Computed maximum zone-centre phonon frequency without LO shift, formation energy, minimum optical phonon frequency and volume per atom of crystals that contain tantalum

Calculations with GPAW 26.7.0 at the PBE level supply the maximum zone-centre phonon frequency without LO shift, formation energy, minimum optical phonon frequency and volume per atom of the 10 crystals that contain tantalum assembled in the table.

```
crystal             max. phonon at Γ, no LO shift (cm⁻¹)  formation energy (eV/atom)  min. optical phonon at Γ (cm⁻¹)  volume per atom (Å³)
Ta2Cu (P4/mmm)                                    231.80                        0.67                               49                  18.2
TaV2W (Heusler)                                   251.26                       -0.01                              146                  15.3
TaGa (Cmmm)                                       227.66                       -0.12                               42                  16.8
TaC (WC type)                                     501.90                       -0.24                              490                  11.6
TiTaGe2 (Amm2)                                    301.84                       -0.30                               94                  16.7
TiTaAl2 (I4/mmm)                                  314.51                       -0.33                              129                  16.4
TaNbS8 (P422)                                     368.40                       -0.56                              141                  19.0
TaWN2 (Pmm2)                                      588.41                       -0.61                              136                  10.6
Ta2AsP (Imm2)                                     375.84                       -0.74                              126                  16.8
TaAlGe2O6 (P4/mmm)                                774.69                       -1.93                             -250                  11.8
```

In most of these crystals a higher formation energy is matched by a lower maximum zone-centre phonon frequency without LO shift, although this holds as a tendency rather than a rule. One pair that goes against it is TaC and TiTaAl2. Although TaC has the higher formation energy, -0.24 eV/atom compared with -0.33 eV/atom, its maximum zone-centre phonon frequency without LO shift of 501.90 cm⁻¹ is higher than the 314.51 cm⁻¹ of TiTaAl2. The formation energy spans the range from -1.93 eV/atom for TaAlGe2O6 to 0.67 eV/atom for Ta2Cu. In the table of phonon frequencies, negative values denote imaginary frequencies, and their presence indicates that the structure is not stable in this form.